Below are distance to the site's neighbours and maximum gap near the Fermi level of 10 point defects in crystals that contain tellurium. All values come from LDA calculations in GPAW.

| crystal | crystal structure | defect | mean distance to neighbours (Å) | max. gap near the Fermi level (eV) |
|---|---|---|---|---|
| ZnCdTe2 | P-4m2 | 12.5% Ag | 2.676 | 0.8 |
| Li2Te | antifluorite | 6.25% As | 2.589 | 2.1 |
| BiSbTe3 | – | 14.3% Pb, sheet | 3.206 | 0.5 |
| Cd3Te2Se | I-4m2 | 20% Cl | 2.756 | 0.4 |
| WTe2 | – | Sc-doped, sheet, cell of 36 atoms | 2.791 | 0.6 |
| GeSb2Te2S2 | – | 25% Sn, sheet | 2.687 | 0.3 |
| MoTe2 | – | 8.33% Re, sheet | 2.653 | 1.0 |
| Ga2TeSe | P6_3mc | S-doped, cell of 32 atoms | 2.398 | 0.4 |
| Mg2TeS | P3m1 | 25% Br | 2.710 | 1.1 |
| Cd2TeSe | P-4m2 | P-doped, cell of 32 atoms | 2.452 | 0.4 |

The distance to the site's neighbours is largest for BiSbTe3 with 14.3% Pb, at 3.206 Å, and smallest for S-doped Ga2TeSe, at 2.398 Å. The distance to the site's neighbours and the maximum gap near the Fermi level show no clear relation in this table.